**Calculated electron affinity, ionisation energy and band gap of films that contain oxygen**

We calculated the electron affinity, ionisation energy and band gap for 12 films that contain oxygen and collected the results in the table below. The method was PBE, and the program was GPAW 26.7.0. We did not relax the structures in this step. They had already been relaxed with PBEsol.

<table>
<tr><th>crystal</th><th>crystal structure</th><th>film</th><th>electron affinity (eV)</th><th>ionisation energy (eV)</th><th>band gap (eV)</th></tr>
<tr><td>CO2(001)</td><td>P4_12_12</td><td>7.0 Å</td><td>3.231</td><td>8.64</td><td>5.41</td></tr>
<tr><td>ZnSiO3(001)</td><td>C2/m</td><td>11.0 Å</td><td>4.646</td><td>7.58</td><td>2.93</td></tr>
<tr><td>MgHfTiO5(100)</td><td>C2/m</td><td>10.0 Å</td><td>4.792</td><td>7.37</td><td>2.57</td></tr>
<tr><td>TaPO5(100)</td><td>–</td><td>10 Å, O at the surface</td><td>4.981</td><td>7.31</td><td>2.33</td></tr>
<tr><td>TiSnO4(010)</td><td>Cmmm</td><td>13.3 Å</td><td>5.366</td><td>7.29</td><td>1.93</td></tr>
<tr><td>Ti2SO3(001)</td><td>–</td><td>9 Å, S at the surface</td><td>5.155</td><td>7.17</td><td>2.02</td></tr>
<tr><td>AlGaO3(100)</td><td>–</td><td>12 Å, Al at the surface</td><td>3.574</td><td>6.80</td><td>3.23</td></tr>
<tr><td>Ta2O5(100)</td><td>Pmmn</td><td>9.6 Å</td><td>3.986</td><td>6.10</td><td>2.12</td></tr>
<tr><td>Zn5Cd3Hg2O10(11-20)</td><td>–</td><td>8 Å, Hg at the surface</td><td>4.951</td><td>6.05</td><td>1.09</td></tr>
<tr><td>Ta3In3Se4O8(001)</td><td>–</td><td>8 Å, Se at the surface</td><td>5.435</td><td>5.84</td><td>0.40</td></tr>
<tr><td>Si2CSO(010)</td><td>Cc</td><td>12.3 Å</td><td>3.829</td><td>5.84</td><td>2.01</td></tr>
<tr><td>ZnO(001)</td><td>rock salt</td><td>10.7 Å</td><td>4.254</td><td>5.07</td><td>0.82</td></tr>
</table>

The band gap was largest for CO2(001) at 5.41 eV and smallest for Ta3In3Se4O8(001) at 0.40 eV. As a rule, a larger band gap went along with a higher ionisation energy in this table. The rule was a tendency, and it had exceptions. Not all crystals followed this. Compared with TaPO5(100), AlGaO3(100) had a larger band gap, 3.23 eV against 2.33 eV, and still a lower ionisation energy, 6.80 eV against 7.31 eV.